Calculated values of minimum direct gap and mean nearest-neighbour distance for 11 crystals that contain calcium are given below. All runs used LDA in Quantum ESPRESSO.

```
crystal           structure  minimum direct gap (eV)  mean nearest-neighbour distance (Å)
CaSO4                  Cmcm                      5.6                                 1.61
Ba3CaO8                 R-3                      2.6                                 1.80
Ca2MgSO6              Fm-3m                      3.3                                 1.86
CaZrAl2O6            P4/mmm                      2.5                                 1.95
CaSnO3                  R3m                      2.7                                 2.06
Ba2CaWO6               I4/m                      3.0                                 2.11
CaHfO3     cubic perovskite                      4.0                                 2.19
CaMgCl4              P4/mmm                      3.1                                 2.73
Ca4GeBr4              P-43m                      0.3                                 2.86
CaMgGe         half-Heusler                      1.1                                 2.86
CaBr2              fluorite                      3.5                                 3.00
```

The minimum direct gap and the mean nearest-neighbour distance did not follow each other in any clear way here. At the top of the range for mean nearest-neighbour distance stood CaBr2 with 3.00 Å, and at the bottom stood CaSO4 with 1.61 Å.

Whether every one of these crystals can actually be made was not settled by the calculations, and some are known only on paper.